## Computed volume per atom and band gap for crystals of three elements

The table below gives the volume per atom and band gap of 15 crystals of three elements. All values were obtained from WC calculations carried out in GPAW.

```
crystal                    volume per atom (Å³)  band gap (eV)
Mg3ZnO4 (P4/mmm)                           9.49           2.57
Ca3SeS2 (P-3m1)                           23.38           1.96
Ga2HgS4 (I-4)                             22.48           1.58
Mg3AsP (Pmm2)                             22.77           1.17
K4Br2O (I4/mmm)                           30.91           1.12
RuTeSe (Pmn2_1)                           20.25           0.47
Bi2SeO2 (I4/mmm)                          18.23           0.44
YSc2N3 (Immm)                             12.22           0.00
Lu2Pd2Pb (P4/mbm)                         20.93           0.00
LaAuO3 (cubic perovskite)                 14.11           0.00
Lu3InC (Pm-3m)                            20.98           0.00
Ta2VC3 (P-3m1)                            10.34           0.00
Ba3PbO (Pm-3m)                            32.13           0.00
LiSbS2 (I4_1/amd)                         19.69           0.00
YNi2Ge2 (I4/mmm)                          15.70           0.00
```

At 32.13 Å³, the volume per atom of Ba3PbO is the largest in the set. The smallest value, 9.49 Å³, belongs to Mg3ZnO4. For the crystals in the table, the band gap and the volume per atom appear to be unrelated. As is typical for WC, the calculated band gaps tend to fall below the measured values.